# Band gap, volume per atom, formation energy and density across crystals that contain sodium

The table below gives band gap, volume per atom, formation energy and density for 14 crystals that contain sodium, all calculated with r2SCAN+rVV10 using VASP 6.6.1.

| crystal | structure | band gap (eV) | volume per atom (Å³) | formation energy (eV/atom) | density (g/cm³) |
|---|---|---|---|---|---|
| NaB | P6_3/mmc | 0.000 | 14.867 | 0.04 | 1.9 |
| NaCl | Cmcm | 5.382 | 21.981 | -2.06 | 2.2 |
| NaTiO3 | P4mm | 0.000 | 12.788 | -2.42 | 3.1 |
| Na2Se2S | Cmc2_1 | 0.992 | 23.219 | -0.79 | 3.4 |
| Na2Mg3Te4 | P-43m | 2.715 | 33.327 | -0.98 | 3.5 |
| Na4Se5S | Cm | 0.902 | 23.712 | -0.79 | 3.6 |
| NaTlS2 | R-3m | 1.011 | 21.821 | -0.75 | 5.5 |
| Na2InPb | F-43m | 0.000 | 26.750 | -0.18 | 5.7 |
| Na2TaNbO6 | R3 | 3.245 | 11.898 | -2.83 | 5.8 |
| Na4PtRuSb4 | C2/m | 0.000 | 24.845 | -0.32 | 5.8 |
| Na2CdPb | F-43m | 0.000 | 24.678 | -0.22 | 6.2 |
| NaLaSn2O6 | P4/mmm | 2.505 | 13.101 | -2.46 | 6.3 |
| NaTlSe2 | R-3m | 0.368 | 24.943 | -0.66 | 6.4 |
| NaBi2 | cubic Laves | 0.000 | 33.956 | -0.13 | 7.2 |

With almost equal formation energies, -2.42 eV/atom for NaTiO3 and -2.46 eV/atom for NaLaSn2O6, the two still differ clearly in band gap: 0.000 eV against 2.505 eV. I see a general tendency for a higher formation energy to go with a smaller band gap. One exception is NaTlS2: its formation energy is higher than that of NaTiO3 (-0.75 eV/atom against -2.42 eV/atom), yet its band gap is larger (1.011 eV against 0.000 eV).

Whether these crystals can all be made is outside what the calculations show, and a few of them exist only on paper.